### Films that contain fluorine: calculated band gap and mean nearest-neighbour distance

The following table summarises the band gap and mean nearest-neighbour distance obtained so far for 11 films that contain fluorine. Every value comes from a calculation with PBEsol, run in Quantum ESPRESSO.

```
crystal	crystal structure	film	band gap (eV)	mean nearest-neighbour distance (Å)
BaSrI2F2(11-20)	R-3m	8.5 Å	3.3	2.8205
SrClF(11-20)	P6_3/mmc	4.1 Å	5.6	2.5050
Ba2CaF6(11-20)	P-3m1	4.2 Å	5.9	2.3586
RbLiF2(001)	C2/c	7.7 Å	5.2	2.0249
CsRbNiF6(110)	F-43m	6.1 Å	1.8	2.0335
PdF2(001)	rutile	6.9 Å	0.0	2.0148
ZrNF(110)	half-Heusler	7.3 Å	3.3	2.0820
Sr3Cl2F4(111)	–	10 Å, Cl at the surface	5.4	2.5628
FeF2(001)	rutile	4.2 Å	0.0	1.9191
Sc3C2F(11-20)	P-3m1	5.0 Å	0.2	2.1581
CdF2(111)	fluorite	12.5 Å	3.1	2.3350
```

Looking across the table, the mean nearest-neighbour distance and the band gap mostly move together, so that a larger mean nearest-neighbour distance usually comes with a larger band gap. The comparison between BaSrI2F2(11-20) and Ba2CaF6(11-20) runs the other way. Although the mean nearest-neighbour distance of BaSrI2F2(11-20) is larger, at 2.8205 Å against 2.3586 Å, its band gap is smaller, at 3.3 eV against 5.9 eV.

A further exception appears in the comparison of Sc3C2F(11-20) with RbLiF2(001), where the larger mean nearest-neighbour distance belongs to Sc3C2F(11-20) (2.1581 Å as opposed to 2.0249 Å) even though the band gap of Sc3C2F(11-20), 0.2 eV, is smaller than that of RbLiF2(001), 5.2 eV. The band gap of Ba2CaF6(11-20) and of CdF2(111) differs clearly (5.9 eV and 3.1 eV) even though their mean nearest-neighbour distance is nearly identical (2.3586 Å and 2.3350 Å).